## Comparison of transverse speed of sound and elastic constant C33 across crystals that contain gallium

Below are the transverse speed of sound and elastic constant C33 of 11 crystals that contain gallium. Every value was computed with PET-OMat-S using UPET.

```
crystal      structure  transverse speed of sound (km/s)  C33 (GPa)
Sc3Al4GaN8        R-3m                              5.67     497.67
ScGa3C3       P6_3/mmc                              4.46     227.02
Sc2AlGaO6           R3                              4.43     290.71
MnCr3AlGa         P4mm                              3.77     252.78
MgMn6Ga3As3      P-6m2                              3.22     231.53
Ga3InP4           P3m1                              3.15     157.06
GaAlAs2          P-4m2                              3.03      99.35
SrLiGaP2         I-4m2                              2.65      97.05
Ga3As2N           P3m1                              2.60     162.00
GaInAs2           P3m1                              2.35     111.35
NaGa2CuTe4       I-42m                              1.54      49.34
```

Sc3Al4GaN8 has the highest elastic constant C33 in the table, at 497.67 GPa, while NaGa2CuTe4 has the lowest elastic constant C33, at 49.34 GPa. On the whole, crystals with a higher elastic constant C33 also have a higher transverse speed of sound, though the trend is not strict. Comparing MnCr3AlGa and ScGa3C3 shows an exception. The elastic constant C33 is higher for MnCr3AlGa (252.78 GPa) than for ScGa3C3 (227.02 GPa). The transverse speed of sound, however, is lower for MnCr3AlGa (3.77 km/s) than for ScGa3C3 (4.46 km/s). Averaged over the 3 entries that contain scandium, the elastic constant C33 comes to 338.47 GPa, against 145.06 GPa for the remaining crystals.